**Calculated maximum zone-centre phonon frequency without LO shift and basal-plane Drude plasma energy of crystals that contain indium**

For 19 crystals that contain indium, the maximum zone-centre phonon frequency without LO shift and basal-plane Drude plasma energy were calculated with PBEsol, using the unnamed plane-wave code, and are collected in the table that follows. Whether each of these crystals can be made is not settled by calculations of this kind. Some of them exist only on paper.

| crystal | max. phonon at Γ, no LO shift (cm⁻¹) | basal-plane Drude plasma energy (eV) |
|---|---|---|
| In2Au2Sn (P-3m1) | 134 | 7.92 |
| In3Au2 (P-3m1) | 136 | 7.51 |
| In2Au2SnSb (P-4m2) | 138 | 5.99 |
| In3Ag2 (P-3m1) | 139 | 7.34 |
| In2Au2Pd (P-3m1) | 157 | 7.30 |
| InAg2Au (P-3m1) | 169 | 8.30 |
| InAg2Au (P-6m2) | 169 | 7.11 |
| InAu2 (I4/mcm) | 174 | 6.00 |
| InAuPtSn (P3m1) | 185 | 7.87 |
| In4NiPd (P4/mmm) | 187 | 7.52 |
| BaIn2AuGe (I4mm) | 189 | 4.83 |
| In3Ir2 (P-3m1) | 199 | 5.79 |
| In2Ir (I4/mcm) | 202 | 6.71 |
| InNiCu (I4mm) | 204 | 6.64 |
| In3NiCu (P3m1) | 213 | 6.06 |
| InNiCu2 (P4/mmm) | 232 | 6.97 |
| InNi2Cu (P4/mmm) | 250 | 3.84 |
| InNi2Cu (I4/mmm) | 253 | 5.12 |
| Ga2InAsN2 (P3m1) | 598 | 2.72 |

On the whole, crystals with a higher basal-plane Drude plasma energy have a lower maximum zone-centre phonon frequency without LO shift. One exception is In4NiPd. Its basal-plane Drude plasma energy of 7.52 eV exceeds the 5.99 eV of In2Au2SnSb, while its maximum zone-centre phonon frequency without LO shift, at 187 cm⁻¹, is higher than that of In2Au2SnSb, at 138 cm⁻¹. The basal-plane Drude plasma energy ranges from 2.72 eV for Ga2InAsN2 to 8.30 eV for InAg2Au (P-3m1).